Crystals that contain zirconium: density, effective electron mass, formation energy and mean nearest-neighbour distance

For 9 crystals that contain zirconium, density, effective electron mass, formation energy and mean nearest-neighbour distance were computed with r2SCAN, using VASP 6.6.1, and are collected below. Calculations of this type leave open whether all these crystals can be made, and a number of them exist only on paper.

| crystal | structure | density (g/cm³) | electron mass (mₑ) | formation energy (eV/atom) | mean nearest-neighbour distance (Å) |
|---|---|---|---|---|---|
| Zr3SiO8 | P-43m | 5.6 | 3.12 | -3.5840 | 1.9038 |
| ZrTiSn2S8 | C2/m | 3.8 | 0.27 | -1.0095 | 2.5002 |
| Li4ZrTiO6 | C2 | 3.9 | 1.10 | -2.9693 | 2.0104 |
| KZr2AlO6 | Pmmm | 4.0 | 0.65 | -3.1133 | 2.0227 |
| BaCa3Zr4O12 | P-42m | 5.0 | 0.89 | -3.5784 | 2.1766 |
| ZrPb2O4 | I4/mmm | 8.6 | 0.41 | -2.2167 | 2.1652 |
| ZrHf3Se8 | P-42m | 7.4 | 0.50 | -1.2317 | 2.6403 |
| ZrO2 | P4_2/nmc | 6.0 | 0.83 | -3.7767 | 2.0779 |
| ZrO2 | fluorite | 6.2 | 0.85 | -3.7480 | 2.2040 |

Of all entries, ZrHf3Se8 comes out with the largest mean nearest-neighbour distance (2.6403 Å) and Zr3SiO8 with the smallest mean nearest-neighbour distance (1.9038 Å). Set side by side, effective electron mass and mean nearest-neighbour distance mostly run against each other, a larger effective electron mass going with a smaller mean nearest-neighbour distance. Not every pair follows the tendency. The effective electron mass of BaCa3Zr4O12 is larger than that of KZr2AlO6 (0.89 mₑ versus 0.65 mₑ), while its mean nearest-neighbour distance of 2.1766 Å is larger than the 2.0227 Å of KZr2AlO6. One more exception: ZrO2 (fluorite) has a larger effective electron mass than ZrPb2O4 (0.85 mₑ against 0.41 mₑ), and yet its mean nearest-neighbour distance of 2.2040 Å is larger than ZrPb2O4's 2.1652 Å.